### Computed values of band gap and mean nearest-neighbour distance for single layers

VASP calculations with r2SCAN provided the band gap and mean nearest-neighbour distance of the 8 single layers in the table.

| crystal | band gap (eV) | mean nearest-neighbour distance (Å) |
|---|---|---|
| Ti2Se3S | 0.0 | 2.46 |
| W2MoTe2Se3S | 1.5 | 2.53 |
| Mo4Te2Se5S | 1.4 | 2.53 |
| GaTlSeS | 0.7 | 2.53 |
| Bi2BrCl5 | 3.7 | 2.75 |
| NbW3TeSe4S3 | 0.0 | 2.48 |
| ScBiTeSe2 | 1.8 | 2.84 |
| TiReSe4 | 0.0 | 2.52 |

W2MoTe2Se3S and TiReSe4 have nearly the same mean nearest-neighbour distance (2.53 Å and 2.52 Å) but clearly different values of band gap (1.5 eV and 0.0 eV). In general, the band gap is larger where the mean nearest-neighbour distance is larger. ScBiTeSe2 and Bi2BrCl5 are one exception. ScBiTeSe2 has the larger mean nearest-neighbour distance of the two, 2.84 Å compared with 2.75 Å, while its band gap, 1.8 eV, is smaller than that of Bi2BrCl5, 3.7 eV.